### Crystals of space group Amm2 that contain sulfur: calculated density and mean nearest-neighbour distance

For 9 crystals of space group Amm2 that contain sulfur, the density and mean nearest-neighbour distance were calculated with PET-OMat-S+D3(BJ), using UPET, and are summarised in the table.

```
crystal,density (g/cm³),mean nearest-neighbour distance (Å)
Zn4Te2SeS,5.317,2.4558
ZnCd3TeSe2S,5.411,2.5672
BaSrZn2S2O2,5.080,2.2692
ZnCd3Te3S,5.564,2.6348
ZnCd3Se3S,5.320,2.5248
Mg3CdSeS3,3.146,2.4700
Cu2SeSO8,4.350,1.6402
LiYS2O8,3.375,1.6028
Mg2Zn2SeS3,3.399,2.3830
```

- A higher density mostly goes with a larger mean nearest-neighbour distance.
- An exception is seen for BaSrZn2S2O2 and Mg3CdSeS3: BaSrZn2S2O2 has the higher density of the two (5.080 g/cm³ against 3.146 g/cm³), yet its mean nearest-neighbour distance is smaller (2.2692 Å against 2.4700 Å).
- Although the density is almost equal for LiYS2O8 and Mg2Zn2SeS3 (3.375 g/cm³ against 3.399 g/cm³), the mean nearest-neighbour distance differs clearly, at 1.6028 Å and 2.3830 Å.
- Of the crystals listed, ZnCd3Te3S has the highest density, at 5.564 g/cm³, and Mg3CdSeS3 the lowest, at 3.146 g/cm³.